Tabulated density of states near the Fermi level and volume per atom of crystals of space group P-62m

Calculations with r2SCAN, carried out in VASP 6.6.1, provide the density of states near the Fermi level and volume per atom of the 10 crystals of space group P-62m listed below.

| crystal | DOS within 0.2 eV of the Fermi level (states/eV per atom) | volume per atom (Å³) |
|---|---|---|
| Lu3Sc5S | 1.072 | 24.19 |
| Lu3Sc5Se | 1.042 | 24.88 |
| Sc6FeTe2 | 1.020 | 21.71 |
| Lu3Sc5Te | 0.953 | 26.03 |
| TiWGe | 0.765 | 15.71 |
| ThCdIr | 0.719 | 22.43 |
| ZrRuP | 0.611 | 15.23 |
| ThAlRh | 0.595 | 20.53 |
| Hf3Ga2Cu4 | 0.452 | 15.47 |
| HfReSi | 0.244 | 15.63 |

Of the crystals in the table, Lu3Sc5Te has the largest volume per atom, at 26.03 Å³, and ZrRuP has the smallest, at 15.23 Å³. As a rule, though not without exceptions, the crystals with the larger volume per atom are also those with the higher density of states near the Fermi level. One exception is Lu3Sc5Te, compared with Lu3Sc5S. Although the volume per atom of Lu3Sc5Te is larger (26.03 Å³ against 24.19 Å³), its density of states near the Fermi level (0.953 states/eV per atom) is lower than that of Lu3Sc5S (1.072 states/eV per atom). Another case of this kind is found in HfReSi and ZrRuP. The volume per atom of HfReSi, 15.63 Å³, is larger than that of ZrRuP, 15.23 Å³. Nevertheless, the density of states near the Fermi level of HfReSi (0.244 states/eV per atom) is lower than that of ZrRuP (0.611 states/eV per atom). Where only one element changes, moving down a group of the periodic table, the volume per atom rises at each step: Lu3Sc5S 24.19 Å³, Lu3Sc5Se 24.88 Å³, Lu3Sc5Te 26.03 Å³.